Table of maximum atomic spin moment, change in volume per atom and distance to the site's neighbours for 11 gold-doped crystals. The calculations were done in the unnamed plane-wave code with PBE.

| crystal | crystal structure | defect | max. spin moment of an atom (μB) | change in volume (%) | mean distance to neighbours (Å) |
|---|---|---|---|---|---|
| MgHfSi2O7 | C2 | Au-doped, cell of 44 atoms | 0.5 | 2.131 | 2.445 |
| Ca3PbF8 | P4/mmm | Au-doped, cell of 48 atoms | 0.6 | -1.329 | 2.456 |
| MgZn2O3 | P3m1 | Au-doped, cell of 36 atoms | 0.3 | 1.782 | 2.262 |
| Fe2Co2Ni3Pt | P4mm | Au-doped, cell of 32 atoms | 3.0 | 2.055 | 2.643 |
| MgRh2O4 | spinel | Au-doped, cell of 56 atoms | 0.1 | 1.339 | 2.225 |
| Al3CoNiPt | C2/m | Au-doped, cell of 24 atoms | 0.5 | 1.022 | 2.781 |
| FePt3 | P4/mmm | Au-doped, cell of 32 atoms | 3.3 | 0.507 | 2.792 |
| MnFeNi5Pt | Pmm2 | Au-doped, cell of 32 atoms | 3.4 | 0.626 | 2.672 |
| Ti2MnFe | P4/mmm | Au-doped, +1.5% biaxial strain in the (001) plane, cell of 32 atoms | 0.7 | 0.867 | 2.705 |
| ZrTi2Pb3O9 | P4mm | Au-doped, cell of 30 atoms | 0.4 | 2.657 | 2.171 |
| CoRh | R-3m | Au-doped, cell of 32 atoms | 2.0 | 0.968 | 2.681 |

Of all crystals in the table, Au-doped FePt3 has the largest distance to the site's neighbours (2.792 Å) and Au-doped ZrTi2Pb3O9 the smallest distance to the site's neighbours (2.171 Å). Roughly speaking, maximum atomic spin moment follows distance to the site's neighbours: a larger distance to the site's neighbours mostly goes with a larger maximum atomic spin moment. Not every pair follows it. For Au-doped Al3CoNiPt the distance to the site's neighbours is 2.781 Å and for Au-doped Fe2Co2Ni3Pt it is 2.643 Å, but the maximum atomic spin moment of Au-doped Al3CoNiPt (0.5 μB) is smaller than that of Au-doped Fe2Co2Ni3Pt (3.0 μB). On average, the distance to the site's neighbours is 2.276 Å for the 4 crystals that contain oxygen and 2.676 Å for the others. Au-doped Al3CoNiPt and Au-doped FePt3 sit side by side in distance to the site's neighbours, at 2.781 Å and 2.792 Å, but come apart in maximum atomic spin moment, at 0.5 μB and 3.3 μB.